### Density and minimum optical phonon frequency for a set of crystals of space group I-4

Below are calculated values of density and minimum optical phonon frequency for 14 crystals of space group I-4. The calculations used PET-MAD-S 1.6 in UPET 0.3.1.

| crystal | density (g/cm³) | min. optical phonon at Γ (cm⁻¹) |
|---|---|---|
| Hf5GeN8 | 9.901 | −59 |
| LiZnPTe4 | 4.623 | 36 |
| LiZnPSe4 | 3.985 | 58 |
| InPS4 | 3.011 | 84 |
| SiSnPb2Sb4 | 7.759 | −51 |
| LiZnPS4 | 2.564 | 91 |
| ZnAu2SiS4 | 6.284 | −55 |
| Sc2TaBiO8 | 7.397 | −51 |
| SiSnPb2As4 | 6.383 | 23 |
| Zr2GeSnO8 | 6.322 | 35 |
| MgZnSnSe4 | 4.566 | 74 |
| Hf5SiN8 | 9.567 | −49 |
| SiGeO4 | 2.974 | 157 |
| CdAu2SiSe4 | 7.024 | −38 |

- Where the minimum optical phonon frequency is higher, the density is mostly lower.
- Hf5SiN8 has a higher minimum optical phonon frequency than ZnAu2SiS4, at −49 cm⁻¹ against −55 cm⁻¹. Yet its density is higher, at 9.567 g/cm³ against 6.284 g/cm³.
- Along LiZnPS4 91 cm⁻¹, LiZnPSe4 58 cm⁻¹, LiZnPTe4 36 cm⁻¹, only one element changes, each time to the next one down its group. The minimum optical phonon frequency drops with each step.
- Of all entries, SiGeO4 shows the highest minimum optical phonon frequency (157 cm⁻¹). The lowest minimum optical phonon frequency belongs to Hf5GeN8 (−59 cm⁻¹).

Phonon frequencies with a minus sign are imaginary frequencies. The presence of an imaginary frequency indicates that the structure is not stable in its current form.